### Calculated minimum direct gaps of crystals that contain tin

This table gives the minimum direct gaps of 13 crystals that contain tin, as obtained from G0W0@PBE calculations carried out in VASP. The crystal structures used here had been relaxed beforehand with PBE. Unlike the other columns, the mean atomic mass does not come from the calculations but simply from the formula.

| crystal | structure | mean atomic mass (u) | minimum direct gap (eV) |
|---|---|---|---|
| Zr2HfSnO8 | P-4m2 | 50.64 | 3.63 |
| ZrSnSe2S2 | C2 | 72.00 | 2.19 |
| SnPN3 | Amm2 | 38.34 | 2.64 |
| Na2SrSnO4 | P-6m2 | 39.54 | 2.63 |
| Mg4SnN4 | P-43m | 30.22 | 1.28 |
| ZnSnO3 | R32 | 46.42 | 2.49 |
| K2Sn2O3 | R-3m | 51.94 | 2.00 |
| SnO2 | P3_221 | 50.24 | 3.43 |
| SiSnC2 | P-4m2 | 42.70 | 2.60 |
| SnO2 | P3_121 | 50.24 | 3.42 |
| BaTi2SnO6 | P4mm | 44.78 | 3.64 |
| Ti2SnO6 | C222 | 34.49 | 5.55 |
| CaSnO2 | R3m | 47.70 | 3.19 |

The minimum direct gap does not follow the mean atomic mass in any obvious way here. Among the crystals in the table, Ti2SnO6 has the largest minimum direct gap (5.55 eV) and Mg4SnN4 has the smallest minimum direct gap (1.28 eV).